The table below lists the mean nearest-neighbour distance, minimum direct gap and formation energy of 14 crystals that contain selenium, all calculated with r2SCAN in VASP 6.6.1.

\begin{tabular}{lrrr}
\hline
crystal & mean nearest-neighbour distance (Å) & minimum direct gap (eV) & formation energy (eV/atom) \\
\hline
RbNaSe (half-Heusler) & 3.2685 & 2.4 & -1.151 \\
CsKCdSe2 (P-4m2) & 3.0371 & 1.5 & -0.801 \\
Mg8Te7Se (Pmm2) & 2.7411 & 2.8 & -1.101 \\
Cd2Pb2TeSeS2 (Amm2) & 2.7003 & 1.2 & -0.543 \\
Mg3ZnSe4 (P4/mmm) & 2.6885 & 1.3 & -1.219 \\
Cd4HgSe5 (P6\_3mc) & 2.6613 & 0.5 & -0.647 \\
Ge6TeSe5 (Cm) & 2.6226 & 0.7 & -0.143 \\
Zn7HgTe7Se (Pm) & 2.6184 & 1.0 & -0.524 \\
MgSe (zinc blende) & 2.5716 & 3.3 & -1.470 \\
Ga4TeSeS2 (Fmm2) & 2.5311 & 0.2 & -0.427 \\
Zn3Hg2Se4S (R3m) & 2.4573 & 0.4 & -0.583 \\
Ga2TeSe2 (P1) & 2.4335 & 1.6 & -0.592 \\
CdAg2SiSe2S2 (C2) & 2.3276 & 1.2 & -0.499 \\
Hf2SeN2 (Immm) & 2.2490 & 2.4 & -1.943 \\
\hline
\end{tabular}

Sorted from the highest formation energy to the lowest formation energy, the list starts with Ge6TeSe5 at −0.143 eV/atom and ends with Hf2SeN2 at −1.943 eV/atom. If you compare two crystals from the table, the one with the larger minimum direct gap usually has the lower formation energy. An example that breaks the trend is CdAg2SiSe2S2, which has a larger minimum direct gap than Cd4HgSe5 (1.2 eV and 0.5 eV) but a formation energy that is higher (−0.499 eV/atom and −0.647 eV/atom). Averaged over the 3 crystals that contain magnesium, the formation energy is −1.263 eV/atom. For the remaining crystals the average is −0.714 eV/atom.